**Table of defect formation energy and maximum shift of a host atom for point defects in crystals that contain arsenic**

This table covers 9 point defects in crystals that contain arsenic. For each crystal it gives the defect formation energy and maximum shift of a host atom. The values come from calculations with PET-OMat-S+D3(BJ), run in UPET.

| crystal | crystal structure | defect | defect formation energy (eV) | max. shift of a host atom (Å) |
|---|---|---|---|---|
| GaIn2Sb2As | Pm | Ga-on-As antisite (next to 4 In), cell of 24 atoms | 1.48 | 0.07 |
| AlGa5As6 | R3 | Al-on-As antisite (site 4 of 4), cell of 24 atoms | 2.65 | 0.11 |
| Al3Ga2AsP4 | R3m | As-on-Al antisite (site 3 of 3), cell of 30 atoms | 2.58 | 0.13 |
| Al3In2As5 | R3m | In-on-Al antisite (site 2 of 3), cell of 30 atoms | 0.42 | 0.16 |
| In4AsP3 | P-43m | As vacancy, cell of 31 atoms | 2.13 | 0.26 |
| AgHgAsS3 | Cc | Hg vacancy, cell of 35 atoms | 1.50 | 0.30 |
| B6As | R-3m | As vacancy, cell of 27 atoms | 5.57 | 0.34 |
| GaAlAs2 | P-4m2 | As vacancy, cell of 31 atoms | 3.39 | 0.37 |
| BAs | zinc blende | As interstitial, cell of 55 atoms | 8.51 | 0.64 |

Where the defect formation energy is higher, the maximum shift of a host atom is usually larger too. Compare the Al-on-As antisite in AlGa5As6 with the Hg vacancy in AgHgAsS3. The defect formation energy is higher for the Al-on-As antisite in AlGa5As6 (2.65 eV against 1.50 eV). The maximum shift of a host atom is smaller for the Al-on-As antisite in AlGa5As6 (0.11 Å against 0.30 Å). This runs against the tendency. 3 crystals in the table contain indium. Their mean defect formation energy is 1.34 eV. The mean for the other crystals is 4.03 eV. Among these crystals, the defect formation energy is highest for the As interstitial in BAs (8.51 eV). It is lowest for the In-on-Al antisite in Al3In2As5 (0.42 eV). In defect formation energy, the Ga-on-As antisite in GaIn2Sb2As and the Hg vacancy in AgHgAsS3 hardly differ (1.48 eV and 1.50 eV). In maximum shift of a host atom they differ clearly (0.07 Å and 0.30 Å). The defect energies are for neutral defects. The atoms involved are exchanged with the pure elements.